Calculated minimum direct gap and volume per atom for crystals that contain sulfur

For 9 crystals that contain sulfur we have calculated the minimum direct gap and volume per atom with PBE, and the runs were done in VASP. The results are tabulated below. The mean atomic mass is not a calculated result. It follows directly from the formula. PBE usually gives volumes slightly larger than measured, and so densities slightly too low. These results do not establish that each crystal can be made. Some have only ever been proposed on paper.

| crystal | structure | minimum direct gap (eV) | volume per atom (Å³) | mean atomic mass (u) |
|---|---|---|---|---|
| Ca2Zn2SeS3 | P3m1 | 1.57 | 26.348 | 48.3 |
| SrCaTeS | R3m | 2.29 | 30.147 | 71.8 |
| Zn4TeSe2S | Pm | 0.63 | 24.139 | 72.4 |
| Cd5PbS6 | Cm | 1.61 | 27.608 | 80.1 |
| Be3Cd3Se5S | P3m1 | 0.94 | 22.651 | 65.9 |
| Sr2SnS4 | Ama2 | 2.49 | 27.858 | 60.3 |
| NaGaP2S7 | C2 | 2.02 | 25.443 | 34.5 |
| In2S3 | R-3 | 0.48 | 23.863 | 65.2 |
| Zn3Se2S | Imm2 | 1.35 | 22.409 | 64.4 |

Taken across the table, the crystals with the larger minimum direct gap mostly show the larger volume per atom too. It does not hold for Zn3Se2S against Zn4TeSe2S: minimum direct gap 1.35 eV against 0.63 eV, but volume per atom 22.409 Å³ against 24.139 Å³, so the volume per atom of Zn3Se2S is smaller. The 4 crystals that contain selenium have a mean minimum direct gap of 1.12 eV, against 1.78 eV for the others.